### Density, minimum direct gap and volume per atom of crystals of space group Cm

Values: density, minimum direct gap and volume per atom of 11 crystals of space group Cm, obtained from PBE calculations run in VASP 6.6.1. Calculations of this kind leave open whether all these crystals can be made. Some are known only on paper.

```
crystal      density (g/cm³)  minimum direct gap (eV)  volume per atom (Å³)
GaIn3O6                 6.38                    1.105                 13.27
AlGa7N8                 5.60                    1.985                 11.62
Ge2SnSe3                5.42                    0.196                 25.57
Zn2Cd2HgS5              5.02                    0.874                 23.70
Zn4B3SbO10              4.44                    2.994                 11.97
Al3GaB2As6              4.27                    0.354                 20.16
Al2GaSbAs2              4.26                    0.659                 25.68
Al2Ga4As3P3             4.05                    0.976                 22.22
Al3SbAs2                3.80                    0.630                 25.70
Ca4LiGaAs4              3.62                    0.231                 24.63
Na5Sb5P6H2              3.53                    0.765                 23.80
```

The minimum direct gap is largest for Zn4B3SbO10, at 2.994 eV, and smallest for Ge2SnSe3, at 0.196 eV. Where the minimum direct gap is larger, the volume per atom tends to be smaller. The trend fails for Na5Sb5P6H2 against Al3GaB2As6. With the larger minimum direct gap (0.765 eV against 0.354 eV), Na5Sb5P6H2 has the larger volume per atom (23.80 Å³ against 20.16 Å³).